Films that contain gallium: minimum direct gap and electron affinity

We calculate the minimum direct gap and electron affinity of 13 films that contain gallium with PBE+D3(BJ), using VASP 6.6.1, and collect the results below. The crystal structures come from an earlier relaxation with PBEsol.

| crystal | crystal structure | film | minimum direct gap (eV) | electron affinity (eV) |
|---|---|---|---|---|
| BaGa2As2(010) | P2_1/c | 19.7 Å | 0.9 | 2.606 |
| Li2AlGaO4(010) | C2/m | 4.3 Å | 2.0 | 3.272 |
| GaInSb2(11-20) | P3m1 | 8.9 Å | 1.1 | 3.806 |
| GaP(11-20) | wurtzite | 9.6 Å | 1.9 | 3.872 |
| GaAs(110) | zinc blende | 16.1 Å | 0.9 | 4.009 |
| GaAlSb2(11-20) | R3m | 8.7 Å | 1.0 | 4.049 |
| AlGa2As3(11-20) | P3m1 | 8.0 Å | 1.4 | 4.061 |
| Ga3SbAs2(100) | I-4m2 | 10.3 Å | 0.6 | 4.066 |
| Al3GaInAs5(100) | Imm2 | 8.1 Å | 1.3 | 4.113 |
| AlGaInN3(010) | Cm | 9.7 Å | 1.4 | 4.221 |
| Ga3InP4(010) | Cm | 9.8 Å | 1.4 | 4.265 |
| Ga2InN3(100) | Cmc2_1 | 14.9 Å | 1.2 | 4.841 |
| Al2GaP3(010) | Imm2 | 5.8 Å | 0.7 | 4.992 |

Al2GaP3(010) tops the table in electron affinity with 4.992 eV. BaGa2As2(010) sits at the bottom with 2.606 eV. In this set the minimum direct gap does not follow the electron affinity in any clear way. With an electron affinity of 3.806 eV for GaInSb2(11-20) and 3.872 eV for GaP(11-20), the two match closely, yet their minimum direct gaps differ clearly: 1.1 eV against 1.9 eV.